## Maximum gap near the Fermi level and maximum atomic spin moment for gallium-doped crystals

Below are maximum gap near the Fermi level and maximum atomic spin moment for 12 gallium-doped crystals. The values were computed with PBE, using SIESTA 5.4.2. Before these calculations, all structures had been relaxed with PBEsol.

| crystal | crystal structure | defect | max. gap near the Fermi level (eV) | max. spin moment of an atom (μB) |
|---|---|---|---|---|
| Si3N4 | I-43d | Ga-doped, cell of 28 atoms | 3.8 | 0.1 |
| Mg2GeSnO6 | R3 | Ga-doped, cell of 40 atoms | 3.1 | 0.1 |
| ZrHfGe2O8 | I-4 | Ga-doped, cell of 24 atoms | 4.0 | 0.1 |
| SiGeSnN4 | Cc | Ga-doped, cell of 28 atoms | 1.8 | 0.1 |
| Mg2SiSnN4 | C2 | Ga-doped, cell of 32 atoms | 2.1 | 0.2 |
| Mg2SiGeN4 | P2_1 | Ga-doped, cell of 32 atoms | 3.2 | 0.2 |
| LuScSi2O7 | C2 | Ga-doped, cell of 44 atoms | 4.7 | 0.3 |
| Zr2HfGeO8 | Pm | Ga-doped, cell of 24 atoms | 4.0 | 0.3 |
| ScInSi2O7 | C2 | Ga-doped, cell of 33 atoms | 3.3 | 0.4 |
| Na2GeO3 | Cmc2_1 | Ga-doped, cell of 36 atoms | 3.0 | 0.4 |
| Mg2SiGeO6 | R3 | Ga-doped, cell of 40 atoms | 3.5 | 0.4 |
| ZnCoO3 | R-3 | Ga-doped, cell of 40 atoms | 0.5 | 0.7 |

The largest maximum gap near the Fermi level belongs to Ga-doped LuScSi2O7, at 4.7 eV. The smallest belongs to Ga-doped ZnCoO3, at 0.5 eV. Sorting by maximum atomic spin moment gives no clear pattern in maximum gap near the Fermi level. The 3 crystals that contain tin have a mean maximum gap near the Fermi level of 2.3 eV, the others one of 3.3 eV.